The band gaps below are computed values. We got them with PW91 in FLEUR, for 6 crystals with the zinc-blende structure. We didn't relax the structures in this step. They'd been relaxed with LDA before. One column doesn't come from the calculations: the mean atomic mass. You get that from the formula.

```
crystal,mean atomic mass (u),band gap (eV)
AlSb,74,1.220
SnC,65,0.893
TiC,30,0.395
GaSb,96,0.197
TaC,96,0.000
InSb,118,0.000
```

The mean atomic mass and the band gap mostly pull in opposite directions. The crystals with the higher mean atomic mass tend to have the smaller band gap. But look at AlSb and TiC. AlSb has the higher mean atomic mass, 74 u against 30 u. Yet its band gap is larger: 1.220 eV against 0.395 eV. Look at AlSb 1.220 eV, GaSb 0.197 eV, InSb 0.000 eV. One element walking down its group. The band gap keeps going down.